# Record of band gap, ionisation energy and electron affinity for films with (100) faces that contain oxygen

The table below lists the band gap, ionisation energy and electron affinity of 7 films with (100) faces that contain oxygen, all calculated with revTPSS in VASP 6.6.1. Geometry: relaxed with r2SCAN prior to the calculations recorded here.

| crystal | crystal structure | film | band gap (eV) | ionisation energy (eV) | electron affinity (eV) |
|---|---|---|---|---|---|
| SnO2(100) | rutile | 12.1 Å | 1.69 | 8.0 | 6.342 |
| GeSnO4(100) | P-42_1m | 9.2 Å | 1.88 | 7.9 | 6.070 |
| SiO2(100) | rutile | 6.3 Å | 4.99 | 8.8 | 3.770 |
| HfSiO4(100) | P-42_1m | 4.5 Å | 5.19 | 8.1 | 2.961 |
| Al2O3(100) | C2/m | 11.5 Å | 4.63 | 6.9 | 2.253 |
| ZrO2(100) | P4_2/nmc | 9.0 Å | 3.16 | 5.1 | 1.912 |
| YOF(100) | P4/nmm | 9.5 Å | 3.81 | 4.8 | 1.000 |

At the top of the range for electron affinity stood SnO2(100) with 6.342 eV, and at the bottom stood YOF(100) with 1.000 eV. In most cases, a crystal with a larger electron affinity also showed a higher ionisation energy. SnO2(100) and SiO2(100) were one exception. Although SnO2(100) had the larger electron affinity (6.342 eV, against 3.770 eV for SiO2(100)), its ionisation energy of 8.0 eV was lower than the 8.8 eV of SiO2(100). The comparison of GeSnO4(100) with HfSiO4(100) likewise gave an exception. With 6.070 eV, GeSnO4(100) had the larger electron affinity (2.961 eV for HfSiO4(100)), but its ionisation energy (7.9 eV) was lower than that of HfSiO4(100) (8.1 eV).